### On the band gaps of crystals of space group R3c

Calculations with revPBE in SIESTA yield the band gaps for 7 crystals of space group R3c. These values make up the table. The calculations start from structures relaxed with another method, PBE. Unlike the other columns, the mean atomic mass requires no calculation beyond the formula.

| crystal | band gap (eV) | mean atomic mass (u) |
|---|---|---|
| LiTaO3 | 3.7 | 47.2 |
| TiVO3 | 0.0 | 29.4 |
| VRuO3 | 0.0 | 40.0 |
| NiBiO3 | 0.0 | 63.1 |
| YFeO3 | 1.3 | 38.5 |
| YCrO3 | 1.7 | 37.8 |
| YCoO3 | 0.3 | 39.2 |

Sorting the crystals by band gap leaves their mean atomic masses without a recognizable pattern.